**Calculated mean nearest-neighbour distance and density of crystals that contain lanthanum**

The mean nearest-neighbour distance and density of 9 crystals that contain lanthanum were obtained from PET-OMat-S calculations performed with UPET 0.3.1 and are collected in the table. The mean atomic mass was determined from the formula of each crystal, not from the calculations.

| crystal | mean atomic mass (u) | mean nearest-neighbour distance (Å) | density (g/cm³) |
|---|---|---|---|
| LaNi2 (cubic Laves) | 85.4 | 2.7454 | 8.60 |
| LaPd2As2 (I4/mmm) | 100.3 | 2.7132 | 8.36 |
| LaRu2P2 (I4/mmm) | 80.6 | 2.5187 | 7.52 |
| La2Fe3Ru3Si4 (P2/m) | 71.7 | 2.5115 | 7.48 |
| LaLuAl2O6 (R32) | 46.4 | 1.9913 | 7.23 |
| La2Ti3ZnO10 (I-4m2) | 40.4 | 1.9911 | 5.31 |
| La2TeS2 (I4/mmm) | 93.9 | 2.9965 | 5.07 |
| LaAl (Cmcm) | 82.9 | 2.9738 | 4.68 |
| LaSc3B4O12 (R32) | 25.5 | 1.5451 | 3.71 |

The extremes of the mean nearest-neighbour distance are given by La2TeS2 with 2.9965 Å at the upper end and by LaSc3B4O12 with 1.5451 Å at the lower end. A larger mean nearest-neighbour distance is, in most cases, accompanied by a higher mean atomic mass. A departure from this tendency is seen for LaAl and LaPd2As2. Although the mean nearest-neighbour distance of LaAl (2.9738 Å) is larger than that of LaPd2As2 (2.7132 Å), its mean atomic mass is lower, at 82.9 u against 100.3 u.